For each of 6 crystals with the half-Heusler structure, the table lists the effective electron mass and band gap. These are computed values, obtained with PBE as implemented in CP2K. We took the crystal structures from an earlier relaxation with PBEsol.

| crystal | electron mass (mₑ) | band gap (eV) |
|---|---|---|
| TiNiSn | 0.76 | 0.5 |
| VCoSi | 0.33 | 0.5 |
| ZrNiSn | 0.55 | 0.6 |
| HfNiSi | 0.65 | 0.7 |
| TiNiSi | 0.89 | 0.8 |
| NbCoPb | 1.38 | 1.0 |

In most cases, the crystals with a larger effective electron mass are also those with a larger band gap. The tendency does not hold for TiNiSn and ZrNiSn. With 0.76 mₑ against 0.55 mₑ, TiNiSn has the larger effective electron mass, but with 0.5 eV against 0.6 eV, its band gap is smaller. Measured band gaps are usually larger than those calculated with PBE.